### Data on net spin moments per atom for crystals of three elements

This table contains calculated net spin moments per atom for 11 crystals of three elements. Method: PBEsol. Program: SIESTA 5.4.2. The calculations used structures previously relaxed with PBE. The mean atomic mass derives from the composition alone and was not part of the calculations.

\begin{tabular}{lrrr}
\hline
crystal & structure & net moment per atom (μB) & mean atomic mass (u) \\
\hline
MnCuSb & I-4m2 & 0.0 & 80.1 \\
Mn3PdN & P-4m2 & 0.0 & 57.0 \\
Co6WMo & P4/mmm & 0.2 & 79.2 \\
CrBiO4 & Cmcm & 0.2 & 54.2 \\
ZrCo2H4 & I4\_1/a & 0.3 & 30.4 \\
V3WO8 & Cmmm & 0.4 & 38.7 \\
GeNi2O4 & spinel & 0.6 & 36.3 \\
Fe3W3Ge2 & Pmmm & 0.7 & 108.0 \\
Mn3FeGe4 & R3 & 0.9 & 63.9 \\
MnPd2Sb & Heusler & 1.1 & 97.4 \\
Fe2Co2Ni & Imm2 & 1.8 & 57.6 \\
\hline
\end{tabular}

A relation between net spin moment per atom and mean atomic mass cannot be made out from these values. Among the 3 crystals that contain iron, the net spin moment per atom averages 1.1 μB. The other crystals average 0.4 μB.